## Table of density of states near the Fermi level and change in volume per atom for point defects in crystals that contain aluminium

For 10 point defects in crystals that contain aluminium, the density of states near the Fermi level and change in volume per atom were calculated with PBE, using CP2K, and the results are collected in the table.

\begin{tabular}{lrrrr}
\hline
crystal & crystal structure & defect & DOS within 0.4 eV of the Fermi level (states/eV per atom) & change in volume (\%) \\
\hline
AlInSbP & R3m & 14.3\% Ge & 0.138 & -2.1 \\
Al10WMo & P312 & Ga-doped, cell of 36 atoms & 0.191 & 0.2 \\
Al3InC3 & P-6m2 & Tl-doped, cell of 28 atoms & 0.264 & 0.4 \\
AlIn5Sb4N2 & Pm & 20\% Ge & 0.295 & -1.4 \\
Nb2AlC & P6\_3/mmc & 25\% B & 0.374 & 1.2 \\
Al4CuIr & I422 & Ga-doped, cell of 24 atoms & 0.390 & 1.5 \\
Ba3Al2Si2 & Immm & 25\% Ge & 0.457 & 1.0 \\
Ta3Al5 & P4/mmm & 10\% Si & 0.466 & -0.8 \\
Al3Ni5 & Cmmm & 20\% Cu, −2\% biaxial strain in the (001) plane & 0.500 & 1.5 \\
AlTlNi6N2 & P4/mmm & 8.33\% Zn & 0.561 & 2.7 \\
\hline
\end{tabular}

The largest change in volume per atom in this set belongs to AlTlNi6N2 with 8.33% Zn (2.7 %) and the smallest to AlInSbP with 14.3% Ge (−2.1 %). As a rule, where the density of states near the Fermi level is higher, the change in volume per atom is larger too. Ta3Al5 with 10% Si and Nb2AlC with 25% B go against this tendency: Ta3Al5 with 10% Si has the higher density of states near the Fermi level (0.466 states/eV per atom against 0.374 states/eV per atom), yet its change in volume per atom is smaller, −0.8 % against 1.2 %. For the 3 crystals that contain indium, the change in volume per atom averages −1.0 %. The others average 1.0 %.